Crystals that contain bismuth: band gap and shear modulus

Below are 8 crystals that contain bismuth with their band gap and shear modulus. The values come from optB88-vdW calculations run in CP2K 2026.2.

<table>
<tr><th>crystal</th><th>structure</th><th>band gap (eV)</th><th>shear modulus (GPa)</th></tr>
<tr><td>KZnBi</td><td>P4/nmm</td><td>0.000</td><td>10</td></tr>
<tr><td>Ba3SrBiSb</td><td>Pmmm</td><td>0.000</td><td>15</td></tr>
<tr><td>Ba3SrBiSb</td><td>Imm2</td><td>0.000</td><td>15</td></tr>
<tr><td>Bi2Te2Se</td><td>R-3m</td><td>0.198</td><td>18</td></tr>
<tr><td>BiSbTe2Se</td><td>R3m</td><td>0.157</td><td>18</td></tr>
<tr><td>BiSbTeSe2</td><td>R3m</td><td>0.375</td><td>20</td></tr>
<tr><td>CsBiS2</td><td>R-3m</td><td>1.198</td><td>22</td></tr>
<tr><td>Ca6BiSbN2</td><td>Fm-3m</td><td>0.383</td><td>49</td></tr>
</table>

Among these crystals, Ca6BiSbN2 has the highest shear modulus (49 GPa) and KZnBi the lowest shear modulus (10 GPa). In most pairs of crystals, the one with the higher shear modulus also has the larger band gap. Not every crystal fits. Ca6BiSbN2 has the higher shear modulus (49 GPa, against 22 GPa for CsBiS2) but the smaller band gap (0.383 eV, against 1.198 eV).